### Calculated substitution energy and density of states near the Fermi level of point defects in crystals that contain zirconium

Here the calculated substitution energy and density of states near the Fermi level are shown for 11 point defects in crystals that contain zirconium. The values come from PBE calculations carried out in VASP.

| crystal | crystal structure | defect | substitution energy (eV) | DOS within 0.4 eV of the Fermi level (states/eV per atom) |
|---|---|---|---|---|
| Zr4HfN5 | I4/m | Cl-doped, cell of 40 atoms | 4.3 | 0.353 |
| ZrC | rock salt | Hf-doped, cell of 32 atoms | -0.2 | 0.156 |
| ZrHf2C3 | P-3m1 | W-doped, cell of 24 atoms | 1.6 | 0.200 |
| Zr2CrB2 | P4/mbm | V-doped, cell of 30 atoms | 0.2 | 0.663 |
| Zr2Rh3Mo | R-3m | Hf-doped, −1.5% biaxial strain in the (0001) plane, cell of 24 atoms | 0.0 | 0.907 |
| ZrHf | WC type | Y-doped, cell of 36 atoms | 0.4 | 0.998 |
| Zr5CuPb3 | P6_3/mcm | Au-doped, cell of 36 atoms | -0.5 | 0.792 |
| ZrSi2 | Cmcm | Ga-doped, +1.2% biaxial strain in the (001) plane, cell of 30 atoms | 0.0 | 0.228 |
| ZrNbO4 | P-4m2 | P-doped, cell of 24 atoms | 4.9 | 0.279 |
| Zr2AlN | P6_3/mmc | Ga-doped, cell of 32 atoms | -0.2 | 0.378 |
| ZrTi2PdSi4 | Pm | Co-doped, cell of 32 atoms | 0.1 | 0.614 |

In this table, the substitution energy and the density of states near the Fermi level show no clear relation to each other. Of the crystals in the table, P-doped ZrNbO4 has the highest substitution energy, at 4.9 eV, and Au-doped Zr5CuPb3 has the lowest, at -0.5 eV. All defects considered here are neutral. Their energies refer to atoms exchanged with the pure elements.